For 12 crystals that contain tin, elastic constant C12, Young's modulus and elastic constant C33 were calculated with MACE-MPA-0 using MACE. The results are listed below.

| crystal | C12 (GPa) | Young's modulus (GPa) | C33 (GPa) |
|---|---|---|---|
| PtSi5SnC5 (P3m1) | 98.79 | 231.9 | 393.37 |
| GaCuSiSnO6 (R3) | 171.63 | 173.9 | 220.77 |
| ScCuSn2O6 (R3) | 128.19 | 147.2 | 161.85 |
| SnC (P6_3mc) | 108.30 | 129.1 | 228.35 |
| ZnSnO3 (R-3) | 136.23 | 105.8 | 217.48 |
| Pd6SiGeSn (P-6) | 115.74 | 104.6 | 145.40 |
| Be2GeSnAs4 (I-4) | 44.93 | 90.5 | 106.27 |
| Ag3Pd3Sn2 (P-6m2) | 77.16 | 74.0 | 148.72 |
| Si4Ge7Sn3 (R3m) | 44.64 | 73.0 | 110.75 |
| GeSn (wurtzite) | 41.52 | 60.2 | 110.13 |
| CdSnP2 (R3m) | 51.47 | 39.8 | 87.72 |
| Ge3Sn3As8 (R-3m) | 46.87 | 29.6 | 74.06 |

The table shows a tendency for elastic constant C33 to be higher where Young's modulus is higher. Be2GeSnAs4 and Si4Ge7Sn3 do not fit this pattern. Young's modulus is higher for Be2GeSnAs4 (90.5 GPa against 73.0 GPa), while its elastic constant C33 is lower (106.27 GPa against 110.75 GPa). The 4 entries that contain silicon have an average Young's modulus of 145.8 GPa, compared with 84.5 GPa for all other entries. The highest Young's modulus in the table belongs to PtSi5SnC5 at 231.9 GPa, the lowest to Ge3Sn3As8 at 29.6 GPa.